### A table of crystals of three elements with their band gaps

Calculations with LMBJ in VASP give the band gaps for the 17 crystals of three elements in the table below. The atomic positions and cell shapes come from an earlier relaxation with r2SCAN. Unlike the other columns, the mean atomic mass needs no calculation of this kind, since the formula alone fixes it.

| crystal | structure | mean atomic mass (u) | band gap (eV) |
|---|---|---|---|
| MgAl2O4 | spinel | 20.32 | 7.7 |
| HfGeO4 | I4_1/a | 52.52 | 6.4 |
| GaAlN2 | Pmn2_1 | 31.18 | 4.1 |
| ZnCd3S4 | P3m1 | 66.36 | 2.8 |
| ZnBeTe2 | Pmc2_1 | 82.40 | 2.4 |
| Al3As2P | I-4m2 | 43.63 | 2.2 |
| MgCd3O4 | P-4m2 | 53.19 | 2.1 |
| ZnCd3Se4 | P3m1 | 89.81 | 2.0 |
| Ga3As2P | I-4m2 | 65.00 | 1.9 |
| GaAlSb2 | Pmn2_1 | 85.06 | 1.0 |
| Ga3Sb2As | Imm2 | 87.94 | 0.7 |
| NbRhSn | half-Heusler | 104.84 | 0.7 |
| TaNbN2 | Pc | 75.47 | 0.7 |
| NbRhGe | half-Heusler | 89.48 | 0.7 |
| NbRhSi | half-Heusler | 74.63 | 0.5 |
| Sn6Te5Se | C2/m | 119.10 | 0.2 |
| Tl2GeTe | I-42d | 152.25 | 0.0 |

The band gap ranges from 0.0 eV for Tl2GeTe up to 7.7 eV for MgAl2O4. The band gap and the mean atomic mass tend to move in opposite directions: crystals with a larger band gap usually have a lower mean atomic mass.

ZnCd3Se4 and NbRhSi go against this. Although ZnCd3Se4 has the larger band gap of the two (2.0 eV and 0.5 eV), its mean atomic mass of 89.81 u is higher than the 74.63 u of NbRhSi. The 3 crystals that contain oxygen have a mean band gap of 5.4 eV, the others one of 1.4 eV.